Change in volume per atom and distance to the site's neighbours calculated for point defects in crystals that contain zirconium

The table summarizes the change in volume per atom and distance to the site's neighbours computed for 8 point defects in crystals that contain zirconium, using the MACE-MPA-0 method as implemented in MACE 0.3.16.

| crystal | crystal structure | defect | change in volume (%) | mean distance to neighbours (Å) |
|---|---|---|---|---|
| BaZrO3 | I4/mcm | Ta-doped, cell of 40 atoms | −1.1 | 2.0347 |
| ZrTaPb2O6 | P4/mmm | 16.7% N | −0.8 | 2.0785 |
| ZrTi2VC4 | Pmmm | Mn-doped, cell of 32 atoms | −0.5 | 2.1257 |
| ZrHfN | Cmmm | O-doped, cell of 24 atoms | −0.1 | 2.2874 |
| SrZrO3 | Pnma | Bi-doped, cell of 40 atoms | 1.7 | 2.2689 |
| Zr2HfCN2 | P-3m1 | Si-doped, cell of 24 atoms | 3.8 | 2.4676 |
| Zr2Hf2TiN5 | R-3m | 20% B | 3.9 | 2.3593 |
| Zr4HfCN4 | R3m | 25% P | 8.8 | 2.6063 |

Among the crystals listed, Zr4HfCN4 with 25% P exhibits the largest distance to the site's neighbours, at 2.6063 Å, while Ta-doped BaZrO3 exhibits the smallest, at 2.0347 Å. Crystals with a larger distance to the site's neighbours tend to show a larger change in volume per atom as well. One counterexample is found in O-doped ZrHfN, whose distance to the site's neighbours is larger than that of Bi-doped SrZrO3 (2.2874 Å against 2.2689 Å) while its change in volume per atom is smaller (−0.1 % against 1.7 %). For the 4 crystals that contain nitrogen, the distance to the site's neighbours averages 2.4302 Å, against 2.1269 Å for all other entries.